## A table of crystals of four elements and their formation energy, net spin moment per atom and band gap on the k-point mesh

For a first look at crystals of four elements, the table shows the formation energy, net spin moment per atom and band gap on the k-point mesh of 10 of them, as calculated with PBE+U in VASP 6.6.1. A gap below 0.1 eV counts as zero.

```
crystal       structure  formation energy (eV/atom)  net moment per atom (μB)  gap on the k-point mesh (eV)
Sr2ScFeO5          Ima2                      -3.025                     0.000                           2.8
SrLaFe2O5        Pmc2_1                      -2.583                     0.111                           1.4
ScNb2Ni2O9       Cmc2_1                      -2.473                     0.214                           0.0
Cs2V2CrO8          Pba2                      -2.302                     0.154                           1.2
VMn2FeO6            P-1                      -2.024                     0.000                           1.1
MnTlBO3        P6_3/mmc                      -2.004                     0.000                           2.4
Gd3Pd2SiAs2        Cmcm                      -0.986                     2.688                           0.0
Ba5EuZn2Au20       Pmm2                      -0.532                     0.251                           0.0
EuGdReC2           Pnma                      -0.083                     2.841                           0.0
Eu2Mn6Ga3Co8       R-3m                       0.057                     0.816                           0.0
```

Averaged over the 6 crystals that contain oxygen, the band gap on the k-point mesh is 1.5 eV. Over all the others, it is 0.0 eV. There is a tendency here: a larger net spin moment per atom usually goes along with a smaller band gap on the k-point mesh. Here is one case that does not fit: the net spin moment per atom is 0.111 μB for SrLaFe2O5 and 0.000 μB for VMn2FeO6, while the band gap on the k-point mesh is 1.4 eV for SrLaFe2O5 and 1.1 eV for VMn2FeO6, so SrLaFe2O5 has the larger band gap on the k-point mesh of the two. One caution: these calculations can't show whether every crystal here can be made. Some are only known on paper.